Exercise: density of states near the Fermi level and defect formation energy for a set of point defects in crystals that contain tungsten

The table below listed the density of states near the Fermi level and defect formation energy of 12 point defects in crystals that contain tungsten, all calculated with r2SCAN in GPAW.

| crystal | crystal structure | defect | DOS within 0.4 eV of the Fermi level (states/eV per atom) | defect formation energy (eV) |
|---|---|---|---|---|
| W3MoSi8 | Cmmm | Mo-on-W antisite (site 1 of 2), cell of 36 atoms | 0.096 | -0.48 |
| TaAl10W | P312 | Ta-on-Al antisite (site 2 of 5), cell of 36 atoms | 0.226 | -0.44 |
| Nb2W2Mo | I4/mmm | Mo-on-Nb antisite, cell of 25 atoms | 0.480 | 0.12 |
| WMo2C3 | P-6m2 | H interstitial, cell of 25 atoms | 0.154 | 0.54 |
| W5Mo2C7 | Cm | H interstitial, cell of 43 atoms | 0.137 | 0.62 |
| WB2 | P6_3/mmc | W vacancy, cell of 47 atoms | 0.254 | 0.99 |
| W2B | I4/mcm | B vacancy, cell of 23 atoms | 0.495 | 1.15 |
| TiAl6W | Cmmm | Al vacancy (site 3 of 3), cell of 31 atoms | 0.340 | 1.72 |
| TaNbW5Mo | R3m | W vacancy (next to 1 Mo, 1 Nb, 3 Ta and 9 W), cell of 31 atoms | 0.531 | 3.73 |
| HfWCN | P3m1 | N vacancy, cell of 35 atoms | 0.389 | 3.82 |
| NbW3 | Cmmm | W vacancy (8-fold site), cell of 35 atoms | 0.553 | 4.15 |
| ZrW2 | cubic Laves | Zr vacancy, cell of 23 atoms | 0.722 | 6.25 |

At one end of the range stood the Zr vacancy in ZrW2, with a density of states near the Fermi level of 0.722 states/eV per atom, the highest density of states near the Fermi level in the table. At the other end stood the Mo-on-W antisite in W3MoSi8, with 0.096 states/eV per atom. The table showed a tendency for the defect formation energy to be higher in crystals whose density of states near the Fermi level was higher. This did not hold for the Mo-on-Nb antisite in Nb2W2Mo and the W vacancy in WB2. Although the density of states near the Fermi level was higher for the Mo-on-Nb antisite in Nb2W2Mo (0.480 states/eV per atom) than for the W vacancy in WB2 (0.254 states/eV per atom), the defect formation energy of the Mo-on-Nb antisite in Nb2W2Mo (0.12 eV) was lower than that of the W vacancy in WB2 (0.99 eV). Taking only the 3 crystals that contain niobium, we obtained a mean density of states near the Fermi level of 0.521 states/eV per atom, compared with 0.313 states/eV per atom for all others. The defect energies were computed for neutral defects, with atoms exchanged with the pure elements.